# Calculated density and volume per atom for crystals that contain thulium

We calculated the density and volume per atom of 17 crystals that contain thulium with PBE. The calculations were run in VASP, and the results are collected in the table below. The mean atomic mass is given from the formula of each crystal. No calculation of the structure enters it.

| crystal | structure | mean atomic mass (u) | density (g/cm³) | volume per atom (Å³) |
|---|---|---|---|---|
| LiTmH4 | R-3m | 30 | 5.5 | 9.04 |
| TmAuB3 | Amm2 | 80 | 11.2 | 11.86 |
| TmH | rock salt | 85 | 9.9 | 14.23 |
| TmOsH | Cmmm | 120 | 12.8 | 15.60 |
| TmOsH | P4/nmm | 120 | 12.4 | 16.09 |
| TmAuB3 | Cmcm | 80 | 7.6 | 17.41 |
| Tm2MgC2 | C2/m | 77 | 7.3 | 17.56 |
| Li4TmGe | P2/m | 45 | 3.8 | 19.76 |
| TmZnS3 | cubic perovskite | 66 | 5.3 | 20.66 |
| Tm2Ta | cubic Laves | 173 | 11.7 | 24.46 |
| Na4TmSb | P6/mmm | 64 | 3.7 | 28.41 |
| Tm3ZrO | P6/mmm | 123 | 6.8 | 30.11 |
| KTmI4 | R-3m | 119 | 4.8 | 41.35 |
| TmI4 | P6/mmm | 135 | 5.2 | 43.59 |
| NaTmI4 | P6/mmm | 117 | 4.2 | 45.86 |
| TmI4 | Cmmm | 135 | 4.6 | 48.92 |
| Tm2I3 | P4/mmm | 144 | 4.2 | 57.22 |

Broadly, the volume per atom moves against the density: a higher density mostly goes with a smaller volume per atom. One exception is Tm2Ta. Its density is higher than that of LiTmH4 (11.7 g/cm³ against 5.5 g/cm³), yet its volume per atom is larger (24.46 Å³ against 9.04 Å³). The higher density of Tm2Ta compared with LiTmH4, despite its larger volume per atom, comes from the mass of its atoms: on average they weigh 173 u, against 30 u for LiTmH4. The same departure from the tendency also appears for TmI4 (P6/mmm) and Li4TmGe: the density of TmI4 (P6/mmm) is higher (5.2 g/cm³ versus 3.8 g/cm³), but its volume per atom is larger, at 43.59 Å³ compared with 19.76 Å³. For TmI4 (P6/mmm), the larger volume per atom would by itself give a lower density than for Li4TmGe. Its atoms, however, are heavier on average (135 u against 45 u), and this is what makes TmI4 (P6/mmm) the denser of the two. The largest volume per atom in the table belongs to Tm2I3 (57.22 Å³). The smallest volume per atom belongs to LiTmH4 (9.04 Å³).